A table of minimum direct gap and effective electron mass for crystals that contain magnesium

The table below collects the minimum direct gap and effective electron mass for 14 crystals that contain magnesium, computed with PBE in GPAW. For the structures, we used ones already relaxed with r2SCAN, a separate method from the one used here. The mean atomic mass column isn't a calculated result, since it simply follows from the formula.

| crystal | structure | minimum direct gap (eV) | mean atomic mass (u) | electron mass (mₑ) |
|---|---|---|---|---|
| MgTi2ZnO6 | C2/c | 3.6 | 28 | 2.304 |
| MgGeN2 | R-3m | 2.9 | 31 | 0.400 |
| Mg3Al2S6 | R3 | 2.9 | 29 | 0.301 |
| MgZrO3 | P4mm | 2.8 | 33 | 0.458 |
| MgZrAl2O6 | P4/mmm | 2.7 | 27 | 0.679 |
| MgZnGe2O6 | C2/c | 2.7 | 33 | 0.309 |
| MgHfO3 | P4mm | 2.5 | 50 | 0.411 |
| MgBeCd2S4 | P3m1 | 1.7 | 48 | 0.212 |
| Mg4HgTe5 | I-4 | 1.6 | 94 | 0.156 |
| Mg3Zn5Te8 | Pm | 1.5 | 89 | 0.118 |
| Mg2ZnCd3Te6 | C222 | 1.3 | 101 | 0.107 |
| Mg2PCl | P-6m2 | 1.2 | 29 | 0.296 |
| MgZn4CdO6 | P2/m | 1.1 | 41 | 0.192 |
| MgCd2HgS4 | P3m1 | 0.8 | 72 | 0.114 |

Nothing in the table has an effective electron mass above that of MgTi2ZnO6, 2.304 mₑ, or below that of Mg2ZnCd3Te6, 0.107 mₑ. There's a trend here: go to a larger effective electron mass and the minimum direct gap tends to be larger too. Take MgZrAl2O6 and MgGeN2, though. The effective electron mass of MgZrAl2O6 is larger, 0.679 mₑ to 0.400 mₑ, but its minimum direct gap, at 2.7 eV, is smaller than the 2.9 eV of MgGeN2. If you put MgHfO3 next to Mg3Al2S6, you see the tendency fail again. The effective electron mass of MgHfO3 is larger (0.411 mₑ against 0.301 mₑ), but its minimum direct gap (2.5 eV) is smaller than that of Mg3Al2S6 (2.9 eV). The 6 crystals that contain oxygen have a mean effective electron mass of 0.726 mₑ, and the rest a mean of 0.213 mₑ. So keep in mind that some of these crystals exist only on paper. Calculations of this kind cannot say whether all of them can be made.